# Results for crystals of space group P-3m1 that contain selenium: volume per atom, density and minimum direct gap

Using VASP at the r2SCAN level, we calculated the volume per atom, density and minimum direct gap of 10 crystals of space group P-3m1 that contain selenium. The table summarizes the results.

| crystal | volume per atom (Å³) | density (g/cm³) | minimum direct gap (eV) |
|---|---|---|---|
| SrCa2Se3 | 27.76 | 4.035 | 3.35 |
| MgPb2Se2S | 25.50 | 6.824 | 1.02 |
| Y2SeO2 | 17.31 | 5.540 | 2.91 |
| Pb3TeSe2 | 30.98 | 8.104 | 0.81 |
| Ge2PbSe3 | 24.46 | 6.669 | 0.17 |
| MgCd2Se2S | 21.29 | 5.710 | 1.66 |
| RbAu3Se2 | 29.68 | 7.780 | 2.20 |
| Pb6Te5Se | 33.96 | 7.986 | 0.99 |
| CdPb2Se3 | 27.21 | 7.768 | 0.89 |
| Pb3Te2Se | 32.97 | 8.022 | 0.96 |

Among these crystals, the density of Pb3TeSe2 is highest, at 8.104 g/cm³. That of SrCa2Se3 is lowest, at 4.035 g/cm³. A larger volume per atom mostly goes with a higher density.

Compared with Ge2PbSe3, SrCa2Se3 has a larger volume per atom, 27.76 Å³ against 24.46 Å³, and nevertheless a lower density, 4.035 g/cm³ against 6.669 g/cm³. Density equals the mean atomic mass divided by the volume per atom. With mass in u and volume in Å³, multiplying by 1.6605 gives g/cm³. The 6 crystals that contain lead have a mean density of 7.562 g/cm³, the others one of 5.766 g/cm³.